This table gives calculated formation energy, Poisson's ratio and shear modulus for 6 crystals that contain molybdenum. The method is optB88-vdW, and the calculations were done in VASP.

| crystal | structure | formation energy (eV/atom) | Poisson's ratio | shear modulus (GPa) |
|---|---|---|---|---|
| TaW2Mo | Heusler | -0.079 | 0.3185 | 110.4 |
| NbMo | CsCl type | -0.132 | 0.3362 | 80.7 |
| NbMo2 | I4/mmm | -0.104 | 0.3203 | 95.6 |
| InMo3 | P4/mmm | 0.277 | 0.3200 | 67.2 |
| TaMo | CsCl type | -0.190 | 0.3417 | 82.6 |
| AlRu2Mo | Heusler | -0.303 | 0.3612 | 74.7 |

The Poisson's ratio is highest for AlRu2Mo, at 0.3612, and lowest for TaW2Mo, at 0.3185. As a rule here, the formation energy is lower in crystals whose Poisson's ratio is higher. Compare InMo3 with TaW2Mo. With 0.3200 against 0.3185, InMo3 has the higher Poisson's ratio. Its formation energy, however, is higher, at 0.277 eV/atom against -0.079 eV/atom.